Calculations with PBEsol in SIESTA provide the density, mean nearest-neighbour distance and maximum zone-centre phonon frequency without LO shift of the 13 crystals of three elements gathered in the table below. Unlike the other columns, the mean atomic mass requires no calculation of this kind, since it is fixed by the formula alone.

| crystal | density (g/cm³) | mean nearest-neighbour distance (Å) | mean atomic mass (u) | max. phonon at Γ, no LO shift (cm⁻¹) |
|---|---|---|---|---|
| Ag3PO4 (P-43n) | 6.470 | 1.8662 | 52.3 | 940.2 |
| TiSiO4 (Cmmm) | 4.230 | 1.8305 | 23.3 | 856.2 |
| SnSiO4 (Cmmm) | 5.758 | 1.8474 | 35.1 | 821.6 |
| GaAuO2 (P6_3/mmc) | 10.223 | 2.0267 | 74.7 | 694.1 |
| AlPS4 (I-4) | 2.361 | 2.1101 | 31.0 | 543.2 |
| SrLiP (P6_3/mmc) | 3.198 | 2.7482 | 41.8 | 433.2 |
| Zr3HfS8 (P-43m) | 4.898 | 2.5250 | 59.1 | 384.0 |
| BaSrAl8 (Cmmm) | 3.271 | 2.8051 | 44.1 | 372.2 |
| AlOs2Mo (Heusler) | 14.676 | 2.6447 | 125.8 | 332.6 |
| Zn2TeS (R3m) | 5.019 | 2.4159 | 72.6 | 308.8 |
| VPtSi (half-Heusler) | 9.455 | 2.5005 | 91.4 | 300.8 |
| GaSbAs2 (R3m) | 4.938 | 2.5478 | 85.3 | 269.5 |
| CaMn2Sb2 (P-3m1) | 5.377 | 2.7222 | 78.7 | 233.3 |

- A tendency can be seen between the two properties, in that a higher mean atomic mass usually comes with a lower maximum zone-centre phonon frequency without LO shift.
- The tendency does not hold everywhere. Compared with AlPS4, Ag3PO4 has the higher mean atomic mass (52.3 u against 31.0 u) but a maximum zone-centre phonon frequency without LO shift that is higher, 940.2 cm⁻¹ against 543.2 cm⁻¹.
- Among these crystals the maximum zone-centre phonon frequency without LO shift is highest for Ag3PO4, at 940.2 cm⁻¹, and lowest for CaMn2Sb2, at 233.3 cm⁻¹.
- Among the 4 crystals that contain oxygen, the maximum zone-centre phonon frequency without LO shift is 828.0 cm⁻¹ on average, while the remaining crystals give a mean of 353.1 cm⁻¹.